**Crystals that contain gallium compared by minimum optical phonon frequency and mean nearest-neighbour distance**

We calculated the minimum optical phonon frequency and mean nearest-neighbour distance of 15 crystals that contain gallium with MACE-MPA-0 in MACE, and the results are listed below. Keep in mind that the mean atomic mass column is taken from the formula, not from the calculations.

| crystal | structure | min. optical phonon at Γ (cm⁻¹) | mean nearest-neighbour distance (Å) | mean atomic mass (u) |
|---|---|---|---|---|
| GaAuTe2 | C2/m | 18.4 | 2.911 | 130 |
| GaTlTeSe | C2 | 15.9 | 2.718 | 120 |
| Ga2In2Te3Se | Pmm2 | -90.0 | 2.944 | 104 |
| GaInSbAs | P222_1 | 43.9 | 2.624 | 95 |
| ScGa2InSe6 | Imm2 | -131.3 | 2.556 | 77 |
| Al3GaIn3As7 | R3m | 26.8 | 2.534 | 73 |
| YGaIn2N4 | I4/mmm | -220.8 | 2.179 | 56 |
| YGaInN3 | C2/m | -229.9 | 2.188 | 53 |
| GaP | wurtzite | 83.6 | 2.386 | 50 |
| SrCaGaSbO6 | I-4 | -106.9 | 2.110 | 42 |
| Sc4GaIn2N7 | Imm2 | -108.9 | 2.221 | 41 |
| AlGaFe4B4 | Cmmm | 142.0 | 1.988 | 36 |
| GaAlN2 | P-6m2 | -289.6 | 1.923 | 31 |
| AlGaO3 | R-3 | 169.2 | 1.911 | 29 |
| ScGaBN3 | Cm | -244.1 | 1.741 | 28 |

The minimum optical phonon frequency ranges from -289.6 cm⁻¹ for GaAlN2 up to 169.2 cm⁻¹ for AlGaO3. In this table, the mean nearest-neighbour distance and the minimum optical phonon frequency show no clear relation to each other. With mean nearest-neighbour distance values of 1.923 Å and 1.911 Å, GaAlN2 and AlGaO3 are hard to tell apart, but their minimum optical phonon frequency of -289.6 cm⁻¹ and 169.2 cm⁻¹ sets them clearly apart. The 5 crystals that contain nitrogen have a mean minimum optical phonon frequency of -218.7 cm⁻¹. The others average 17.2 cm⁻¹. The phonon table uses negative numbers for imaginary frequencies. Any such value shows that this form of the structure is not stable.